Listed here are 18 crystals that contain cadmium with their band gap and formation energy. These are calculated values, obtained with r2SCAN in GPAW 26.7.0, not measurements. The mean atomic mass is not a result of the calculations. It follows directly from the chemical formula.

| crystal | band gap (eV) | formation energy (eV/atom) | mean atomic mass (u) |
|---|---|---|---|
| Mg6CdHgF16 (C2/m) | 4.159 | −3.34 | 31.78 |
| Sc3AlCd2O8 (R-3m) | 3.048 | −2.98 | 36.76 |
| MgCdO2 (Pm) | 1.073 | −1.95 | 42.18 |
| CsCdBr3 (P6_3/mmc) | 3.560 | −1.62 | 97.01 |
| MgCd3O4 (Pm-3m) | 0.437 | −1.58 | 53.19 |
| ZnCdO2 (Pmc2_1) | 0.433 | −1.38 | 52.45 |
| MgCdSe2 (R-3m) | 1.157 | −1.04 | 73.66 |
| Mg2ZnCdSe4 (C2/m) | 1.012 | −1.00 | 67.79 |
| CdS (NiAs type) | 1.236 | −0.69 | 72.23 |
| Cd2TeSe (P6_3mc) | 0.634 | −0.64 | 107.85 |
| Mg2ZnCdHg2Te6 (Pmm2) | 1.121 | −0.60 | 116.10 |
| Cd2TeS (P4/mmm) | 0.000 | −0.47 | 96.12 |
| ZnCdPb10Te12 (C2/m) | 0.428 | −0.44 | 157.54 |
| CaCd2 (P6/mmm) | 0.000 | −0.36 | 88.30 |
| In2CdSnAs4 (I-42m) | 0.000 | −0.30 | 95.06 |
| Ga2CdGeAs4 (I-42m) | 0.450 | −0.30 | 78.02 |
| CdAg2SnTe2Se2 (Aem2) | 0.000 | −0.26 | 107.50 |
| Cd3Os4Si3 (C2/m) | 0.000 | 0.08 | 118.24 |

The formation energy ranges from −3.34 eV/atom for Mg6CdHgF16 to 0.08 eV/atom for Cd3Os4Si3. Broadly, the band gap moves against the formation energy: a higher formation energy mostly goes with a smaller band gap. Compare Mg2ZnCdHg2Te6 with MgCd3O4: the formation energy of Mg2ZnCdHg2Te6 is higher (−0.60 eV/atom against −1.58 eV/atom), while its band gap is larger (1.121 eV against 0.437 eV). This runs against the tendency. The 4 crystals that contain oxygen have a mean formation energy of −1.97 eV/atom. For the others the mean is −0.78 eV/atom.